**Values of density of states near the Fermi level, density and volume per atom in crystals that contain vanadium**

We computed the density of states near the Fermi level, density and volume per atom of 12 crystals that contain vanadium at the PBEsol level in CP2K, and the table gathers the values. The mean atomic mass listed alongside is simply derived from each formula.

```
crystal,DOS within 0.2 eV of the Fermi level (states/eV per atom),density (g/cm³),volume per atom (Å³),mean atomic mass (u)
Hf2V (P-3m1),0.9,11.742,19.2,135.97
VGe3 (Pm-3n),0.6,6.779,16.5,67.21
TaVN2 (Pmm2),0.1,11.292,9.6,64.98
VPbNO2 (P4/mmm),0.3,8.652,11.7,60.83
HfVSi4 (Amm2),0.6,6.559,14.4,56.96
V6AlSb (Pm-3),1.4,6.641,14.2,56.80
V2WCN2 (Pm),0.3,9.174,9.8,54.29
VPbO4 (Cmmm),0.2,7.195,12.4,53.69
V6SiGe (P-6m2),1.2,6.407,13.2,50.80
VSiGe (Fdd2),0.6,6.152,13.6,50.55
ZrVC2 (R-3m),0.4,6.483,10.6,41.55
VSnO4 (Cmmm),0.2,5.752,11.2,38.94
```

Broadly, where the mean atomic mass is higher, the density is higher too. Compare VGe3 and V2WCN2. VGe3 has the higher mean atomic mass, 67.21 u against 54.29 u, yet the density of VGe3, at 6.779 g/cm³, is lower than the 9.174 g/cm³ of V2WCN2.

Since density is the mean atomic mass divided by the volume per atom, the more spacious packing of VGe3 (16.5 Å³, against 9.8 Å³ for V2WCN2) explains why it is less dense despite its heavier atoms. Another case runs against the tendency as well. Although the mean atomic mass of HfVSi4 (56.96 u) is higher than that of VPbO4 (53.69 u), the density of HfVSi4 is lower than that of VPbO4, with 6.559 g/cm³ against 7.195 g/cm³. The lower density of HfVSi4 comes from its larger volume per atom. It has 14.4 Å³, compared with 12.4 Å³ for VPbO4, and this outweighs its heavier atoms. The 3 crystals that contain nitrogen have a mean density of 9.706 g/cm³, compared with 7.079 g/cm³ for the rest. The density is highest for Hf2V (11.742 g/cm³) and lowest for VSnO4 (5.752 g/cm³).